The lattice parameter c, minimum optical phonon frequency and volume per atom of crystals of space group Cmc2_1

For 8 crystals of space group Cmc2_1, the following table gives the lattice parameter c, minimum optical phonon frequency and volume per atom as calculated with PET-OMAD-S in UPET.

```
crystal    c (Å)  min. optical phonon at Γ (cm⁻¹)  volume per atom (Å³)
CdHg2SeS2  6.863                             22.9                  26.2
Mg2CdSeS2  6.648                             46.7                  24.3
LiSnSb     6.485                             43.7                  24.3
GePb3C2    6.057                            -26.4                  21.9
WP2        4.971                            149.7                  14.5
Sc2AlN3    4.443                            216.0                  12.1
Li2SiO3    4.673                            200.7                   9.8
InB2N3     4.419                             94.2                   8.3
```

If you sort the crystals by minimum optical phonon frequency, the lattice parameter c generally falls as you go, if not at every single step. Not all crystals follow this pattern. The minimum optical phonon frequency is higher for Mg2CdSeS2 (46.7 cm⁻¹) than for GePb3C2 (-26.4 cm⁻¹), whereas the lattice parameter c of Mg2CdSeS2 (6.648 Å) is larger than that of GePb3C2 (6.057 Å).

Comparing Li2SiO3 with InB2N3 gives a further exception. Although Li2SiO3 has the higher minimum optical phonon frequency of the two (200.7 cm⁻¹ versus 94.2 cm⁻¹), its lattice parameter c is larger: 4.673 Å for Li2SiO3 and 4.419 Å for InB2N3. The minimum optical phonon frequency ranges from -26.4 cm⁻¹ for GePb3C2 up to 216.0 cm⁻¹ for Sc2AlN3.

A quick reminder about the phonon frequencies listed here: a negative entry marks an imaginary frequency, and that tells us the structure is not stable in this form.